**Films with (110) faces: ionisation energy, electron affinity and mean nearest-neighbour distance**

Using GPAW with PBEsol, the ionisation energy, electron affinity and mean nearest-neighbour distance were calculated for 12 films with (110) faces. The table shows the results.

<table>
<tr><th>crystal</th><th>crystal structure</th><th>film</th><th>ionisation energy (eV)</th><th>electron affinity (eV)</th><th>mean nearest-neighbour distance (Å)</th></tr>
<tr><td>CsF(110)</td><td>rock salt</td><td>4.3 Å</td><td>5.336</td><td>0.823</td><td>2.72</td></tr>
<tr><td>Cs3I2Br(110)</td><td>P4/mmm</td><td>12.5 Å</td><td>5.077</td><td>1.438</td><td>3.73</td></tr>
<tr><td>SrSe(110)</td><td>rock salt</td><td>8.8 Å</td><td>4.221</td><td>2.249</td><td>2.99</td></tr>
<tr><td>CaSe(110)</td><td>rock salt</td><td>8.3 Å</td><td>4.481</td><td>2.523</td><td>2.83</td></tr>
<tr><td>ScN(110)</td><td>–</td><td>10 Å, Sc at the surface</td><td>3.385</td><td>3.043</td><td>2.11</td></tr>
<tr><td>PbTe(110)</td><td>rock salt</td><td>9.2 Å</td><td>4.729</td><td>3.939</td><td>3.03</td></tr>
<tr><td>GaAs(110)</td><td>zinc blende</td><td>16.0 Å</td><td>4.926</td><td>4.094</td><td>2.45</td></tr>
<tr><td>CdSe(110)</td><td>–</td><td>9 Å, Se at the surface</td><td>5.718</td><td>4.361</td><td>2.58</td></tr>
<tr><td>Ge2N2O(110)</td><td>Cmc2_1</td><td>9.8 Å</td><td>6.617</td><td>4.637</td><td>1.79</td></tr>
<tr><td>GeS2(110)</td><td>I-42d</td><td>7.9 Å</td><td>6.609</td><td>4.682</td><td>2.16</td></tr>
<tr><td>TlCuSe2(110)</td><td>I-42d</td><td>6.2 Å</td><td>4.999</td><td>4.737</td><td>2.40</td></tr>
<tr><td>ZnGeP2(110)</td><td>I-42d</td><td>5.8 Å</td><td>5.396</td><td>5.243</td><td>2.30</td></tr>
</table>

In most cases, a crystal with a larger electron affinity has a smaller mean nearest-neighbour distance. Against this tendency, PbTe(110) has a larger electron affinity than CsF(110) (3.939 eV against 0.823 eV) and still a larger mean nearest-neighbour distance (3.03 Å against 2.72 Å). Cs3I2Br(110) has the largest mean nearest-neighbour distance in the table, 3.73 Å, and Ge2N2O(110) the smallest, 1.79 Å.